Calculated band gap, ionisation energy and electron affinity of films with (11-20) faces

The table below lists the band gap, ionisation energy and electron affinity of 11 films with (11-20) faces. I calculate all values with revPBE in GPAW 26.7.0. These values use structures that I first relax with PBEsol.

| crystal | crystal structure | film | band gap (eV) | ionisation energy (eV) | electron affinity (eV) |
|---|---|---|---|---|---|
| CsRbSnF6(11-20) | P3m1 | 12.4 Å | 4.980 | 7.707 | 2.73 |
| Y2H2C(11-20) | P-3m1 | 7.3 Å | 0.154 | 2.223 | 2.07 |
| Ga2SbAs(11-20) | R3m | 8.3 Å | 0.888 | 4.515 | 3.63 |
| MgZnO2(11-20) | P3m1 | 8.2 Å | 2.208 | 5.618 | 3.41 |
| In2AsP(11-20) | P3m1 | 6.3 Å | 1.187 | 5.155 | 3.97 |
| ZnSnTeC(11-20) | R3m | 3.8 Å | 1.351 | 4.924 | 3.57 |
| Pb2SeS(11-20) | R-3m | 4.3 Å | 1.689 | 4.493 | 2.80 |
| AlN(11-20) | wurtzite | 9.4 Å | 3.093 | 5.718 | 2.62 |
| CdZnS2(11-20) | P3m1 | 3.9 Å | 2.904 | 6.165 | 3.26 |
| MgCd2AsP(11-20) | P3m1 | 4.2 Å | 1.019 | 4.776 | 3.76 |
| InBAsP(11-20) | P3m1 | 7.4 Å | 0.816 | 4.660 | 3.84 |

On the whole, the ionisation energy rises with the band gap: where the band gap is larger, the ionisation energy tends to be higher too. Compare Pb2SeS(11-20) with MgCd2AsP(11-20). The band gap is 1.689 eV for Pb2SeS(11-20) and 1.019 eV for MgCd2AsP(11-20). The ionisation energy is 4.493 eV and 4.776 eV. So Pb2SeS(11-20) has the larger band gap and yet the lower ionisation energy. Y2H2C(11-20) has the smallest band gap, 0.154 eV, and CsRbSnF6(11-20) the largest, 4.980 eV. Of the crystals in the table, 4 contain arsenic. Their mean band gap is 0.978 eV, against 2.340 eV for the others.